Calculated defect formation energy, outward shift of the neighbours and maximum shift of a host atom for arsenic vacancies

The table below lists the defect formation energy, outward shift of the neighbours and maximum shift of a host atom of 8 arsenic vacancies, which I calculated with PBE in VASP 6.6.1.

```
crystal,crystal structure,defect,defect formation energy (eV),mean outward shift of neighbours (Å),max. shift of a host atom (Å)
AlGaSbAs,R3m,"As vacancy, cell of 27 atoms",2.9,-0.2,0.85
Ga3As2P,P3m1,"As vacancy (site 1 of 2), cell of 23 atoms",2.9,-0.2,0.57
Na2Re2AsP,P4mm,"As vacancy, +3% biaxial strain in the (001) plane, cell of 23 atoms",3.1,-0.3,0.51
SrPd2As2,I4/mmm,"As vacancy, cell of 24 atoms",1.4,0.4,0.50
GaAs,zinc blende,"As vacancy, cell of 31 atoms",3.2,-0.2,0.22
Co2Cu2SbAs,P4mm,"As vacancy, cell of 23 atoms",2.6,0.0,0.21
K4BeAsP,R3m,"As vacancy, cell of 27 atoms",3.4,-0.2,0.21
ZrAs,rock salt,"As vacancy, cell of 31 atoms",0.4,0.1,0.12
```

In general, a larger outward shift of the neighbours goes with a lower defect formation energy in this set, with some exceptions. An example against the trend: the As vacancy in K4BeAsP has a larger outward shift of the neighbours than the As vacancy in Na2Re2AsP, -0.2 Å compared with -0.3 Å, and still a higher defect formation energy, 3.4 eV compared with 3.1 eV. The defect formation energy ranges from 0.4 eV for the As vacancy in ZrAs to 3.4 eV for the As vacancy in K4BeAsP. The defects are neutral, and their energies are for atoms exchanged with the pure elements.